Crystals that contain germanium: longitudinal speed of sound, estimated Vickers hardness and formation energy

This section collects longitudinal speed of sound, estimated Vickers hardness and formation energy for 8 crystals that contain germanium. The values are results of MACE-MPA-0 calculations carried out with MACE.

```
crystal,structure,longitudinal speed of sound (km/s),estimated Vickers hardness (GPa),formation energy (eV/atom)
Si3Ge3SnC,Cm,4.6,3.7,0.2034
Si3GeSnC3,Pmm2,6.9,9.2,0.2029
Si5Ge2Sn2C,Cm,5.1,4.7,0.1852
Si5GeSn2,Cmm2,5.3,4.6,0.1024
SiGeSn2,P-4m2,4.3,3.6,0.0796
Si10GeSn,Pm,6.8,6.5,0.0526
Si3Ge5,P-43m,5.6,6.5,0.0168
SiGe,R-3m,6.1,7.1,-0.0036
```

The highest longitudinal speed of sound in the table belongs to Si3GeSnC3, at 6.9 km/s, and the lowest to SiGeSn2, at 4.3 km/s. There is a general tendency for the estimated Vickers hardness to be higher in crystals whose longitudinal speed of sound is higher.

Against this trend, Si5GeSn2 has a higher longitudinal speed of sound than Si5Ge2Sn2C (5.3 km/s versus 5.1 km/s), and still the estimated Vickers hardness of Si5GeSn2 is lower: 4.6 GPa against 4.7 GPa. The longitudinal speed of sound is almost equal for Si3GeSnC3 (6.9 km/s) and Si10GeSn (6.8 km/s), whereas the estimated Vickers hardness is 9.2 GPa for the former and 6.5 GPa for the latter.